Calculated density of states near the Fermi level and work function for films with (010) faces that contain oxygen

Using GPAW with WC, we calculated the density of states near the Fermi level and work function for 6 films with (010) faces that contain oxygen. The table shows what came out. Before these calculations, the structures were relaxed with a different method, PBEsol.

| crystal | crystal structure | film | DOS within 0.2 eV of the Fermi level (states/eV per atom) | work function (eV) |
|---|---|---|---|---|
| HfWO4(010) | – | 10 Å, O at the surface | 0.655 | 3.61 |
| Hf3W3Se2O10(010) | – | 10 Å, Se at the surface | 0.634 | 4.02 |
| Hf3W3S2O10(010) | – | 10 Å, S at the surface | 0.590 | 4.25 |
| Ta2Se2O3(010) | – | 13 Å, Se at the surface | 0.384 | 4.31 |
| Ta2S2O3(010) | – | 13 Å, S at the surface | 0.279 | 4.33 |
| PtRhO4(010) | Cmmm | 12.8 Å | 0.612 | 6.76 |

The highest density of states near the Fermi level belongs to HfWO4(010) (0.655 states/eV per atom). The lowest density of states near the Fermi level belongs to Ta2S2O3(010) (0.279 states/eV per atom). On the whole, the density of states near the Fermi level goes down as the work function goes up: where the work function is larger, the density of states near the Fermi level tends to be lower. The tendency does not hold everywhere. Compare PtRhO4(010) and Ta2Se2O3(010): the work function is 6.76 eV for PtRhO4(010) and 4.31 eV for Ta2Se2O3(010), while the density of states near the Fermi level is 0.612 states/eV per atom for PtRhO4(010) and 0.384 states/eV per atom for Ta2Se2O3(010), so the density of states near the Fermi level of PtRhO4(010) is higher. The mean density of states near the Fermi level is 0.626 states/eV per atom for the 3 crystals that contain tungsten and 0.425 states/eV per atom for those that do not.